This table collects the electron affinity and ionisation energy of 6 sheets that contain hydrogen. The values come from r2SCAN+D3(BJ) calculations carried out in the unnamed code.

```
crystal          form  electron affinity (eV)  ionisation energy (eV)
ZnH2O2       2 layers                     1.0                    4.00
LiHO         4 layers                     0.6                    5.22
AlHO2        2 layers                     0.7                    5.97
GaHO2    single layer                     2.6                    6.01
CaHBr        2 layers                     2.5                    7.16
MgAl2H8  single layer                     2.7                    8.19
```

The ionisation energy ranges from 4.00 eV for ZnH2O2 to 8.19 eV for MgAl2H8. Where the electron affinity is larger, the ionisation energy is mostly higher too. An exception is ZnH2O2. With a larger electron affinity than LiHO (1.0 eV and 0.6 eV), it has the lower ionisation energy (4.00 eV and 5.22 eV).